For 10 point defects in crystals that contain gallium, the maximum shift of a host atom, outward shift of the neighbours and defect formation energy were calculated with SevenNet-0 using SevenNet 0.13.0. The results are tabulated below.

```
crystal      crystal structure                                                       defect  max. shift of a host atom (Å)  mean outward shift of neighbours (Å)  defect formation energy (eV)
GaIn3N4                  P-43m                                 Ga vacancy, cell of 31 atoms                          0.348                                   0.3                           7.3
Al3GaO6                     R3                    O vacancy (site 2 of 2), cell of 39 atoms                          0.445                                   0.0                           7.1
Ga3InN4                   P3m1                   Ga vacancy (site 3 of 3), cell of 31 atoms                          0.304                                   0.3                           6.7
ScGa2N3                 P6_3mc                   Ga vacancy (site 1 of 2), cell of 47 atoms                          0.289                                   0.3                           6.2
ThGaRh                   P-62m  Th-on-Rh antisite (next to 3 Ga and 6 Th), cell of 27 atoms                          0.209                                   0.1                           3.5
BaGa6Ag                 P4/mmm                                 Ba vacancy, cell of 31 atoms                          0.078                                   0.0                           2.5
GaIn3As4                    Cm            As-on-In antisite (site 3 of 3), cell of 32 atoms                          0.133                                  -0.1                           1.0
Ga2In3As5                  R3m            Ga-on-In antisite (site 2 of 3), cell of 30 atoms                          0.160                                  -0.1                          -0.2
Al5Ga2As5P2                R3m             P-on-As antisite (site 4 of 5), cell of 42 atoms                          0.082                                  -0.1                          -0.3
Al2Ga3N5                    Cm            Al-on-Ga antisite (site 3 of 3), cell of 30 atoms                          0.059                                  -0.1                          -1.9
```

The table showed a tendency for the defect formation energy to be higher in crystals whose maximum shift of a host atom was larger. Against this tendency, the defect formation energy of the Ga-on-In antisite in Ga2In3As5 (-0.2 eV) was lower than that of the Ba vacancy in BaGa6Ag (2.5 eV), even though the Ga-on-In antisite in Ga2In3As5 had the larger maximum shift of a host atom (0.160 Å against 0.078 Å).

Energies of the neutral defects were referenced to the pure elements, with which atoms were exchanged.